Distance to the site's neighbours and maximum gap near the Fermi level of point defects in crystals that contain antimony

Below are distance to the site's neighbours and maximum gap near the Fermi level of 20 point defects in crystals that contain antimony. We calculated them with VASP at the PBEsol level.

```
crystal      crystal structure                                                                 defect  mean distance to neighbours (Å)  max. gap near the Fermi level (eV)
K5NaSb2O8                   P2                                                                12.5% N                             2.20                               0.804
Al3SbAs2                  P3m1                                              P-doped, cell of 24 atoms                             2.39                               0.789
Al5SbAs2P2                Imm2                                             Ge-doped, cell of 30 atoms                             2.43                               0.782
Al5Sb4As                   R3m                                             Si-doped, cell of 40 atoms                             2.44                               0.355
Al2Ga2SbAs3              P-4m2                                             Ge-doped, cell of 32 atoms                             2.48                               0.539
Al4SbAs3                    Cm  Ga-doped, +1.2% biaxial strain in the (10-10) plane, cell of 32 atoms                             2.55                               0.223
In5SbP4                  I-4m2                                                                 20% Mg                             2.56                               0.406
Sr4Sb2O                 I4/mmm                                                                 25% Bi                             2.60                               0.270
Al2GaSb3                  P3m1                                             Zn-doped, cell of 36 atoms                             2.62                               0.374
BiSb3Te5Se                   –                                                           10% P, sheet                             2.64                               0.673
Al2SbAs                  P-4m2                                             Mg-doped, cell of 32 atoms                             2.67                               0.529
BiSb3Te6                     –                                       P-doped, sheet, cell of 20 atoms                             2.68                               0.781
Sb6Te4Se4S                   –                                                        16.7% Si, sheet                             2.68                               0.258
Ag3SbS3                    R3c                                             Pb-doped, cell of 28 atoms                             2.71                               0.368
Al5GaSb6                    Cm                                                               8.33% Te                             2.76                               0.787
InAlSb2                    R3m                                             Hg-doped, cell of 28 atoms                             2.78                               0.325
Ba2ZnSb2                  Ibam                                             Cd-doped, cell of 30 atoms                             2.86                               0.254
K2Mg2SbAs                 C2/c                                             Te-doped, cell of 24 atoms                             2.97                               1.199
Sb4AsTe4Br                   –                                                          25% Mg, sheet                             2.99                               0.702
SnSb2Te4                     –                                      Tl-doped, sheet, cell of 28 atoms                             3.17                               0.477
```

Tl-doped SnSb2Te4 has the largest distance to the site's neighbours here (3.17 Å). K5NaSb2O8 with 12.5% N has the smallest (2.20 Å). In these crystals, distance to the site's neighbours and maximum gap near the Fermi level do not appear to be related in any clear way.

Averaged over the 5 crystals that contain tellurium, the distance to the site's neighbours is 2.83 Å. For the rest it is 2.60 Å. P-doped BiSb3Te6 and Pb-doped Ag3SbS3 have nearly the same distance to the site's neighbours, 2.68 Å and 2.71 Å. Their maximum gap near the Fermi level differs clearly: 0.781 eV against 0.368 eV.